The table lists maximum atomic spin moment and maximum gap near the Fermi level for 6 point defects in crystals that contain phosphorus. All values were calculated with r2SCAN in VASP. Structure relaxation was done separately, with PBEsol.

```
crystal     crystal structure                                                      defect  max. spin moment of an atom (μB)  max. gap near the Fermi level (eV)
Al3Ga2InP6                 Cm                  Ga vacancy (site 1 of 2), cell of 23 atoms                               0.2                               0.978
MoPO5                    P4/n                                  Sn-doped, cell of 28 atoms                               0.6                               2.264
AlGaAsP                  Pmm2                           As interstitial, cell of 33 atoms                               0.2                               0.532
Al2InP3                  P3m1  Al-on-P antisite (next to 1 Al and 3 In), cell of 24 atoms                               0.0                               0.225
AlP               zinc blende                                  Pb-doped, cell of 32 atoms                               0.1                               1.300
MgSiP2                  I-42d                                 P vacancy, cell of 31 atoms                               0.1                               0.348
```

The largest maximum gap near the Fermi level belongs to Sn-doped MoPO5 (2.264 eV). The smallest maximum gap near the Fermi level belongs to the Al-on-P antisite in Al2InP3 (0.225 eV). In most cases, the maximum gap near the Fermi level is larger when the maximum atomic spin moment is larger. This is a tendency, not a law. Take the As interstitial in AlGaAsP and Pb-doped AlP. The As interstitial in AlGaAsP has the larger maximum atomic spin moment, 0.2 μB against 0.1 μB. But its maximum gap near the Fermi level is smaller, 0.532 eV against 1.300 eV.